# A table of band gaps for crystals that contain oxygen

For 8 crystals that contain oxygen, the band gaps were calculated with PBE+D2 in Quantum ESPRESSO, and the table gathers the results. These calculations start from structures that had already been relaxed with PBE. Mean atomic masses are fixed by the formula alone and are not outputs of the calculations.

| crystal | band gap (eV) | mean atomic mass (u) |
|---|---|---|
| ZnCd4O5 (I4/mmm) | 0.00 | 60 |
| Zn3TeO2 (Cmc2_1) | 0.37 | 59 |
| Zn3SO2 (Cmc2_1) | 1.28 | 43 |
| NbCuO3 (R-3) | 1.24 | 41 |
| Mn4S3O3 (R32) | 0.00 | 36 |
| ScAlO3 (R3) | 4.39 | 24 |
| SiO2 (P6_222) | 5.57 | 20 |
| LiMnC2O6 (R32) | 0.00 | 18 |

There is no obvious trend linking mean atomic mass to band gap among these crystals.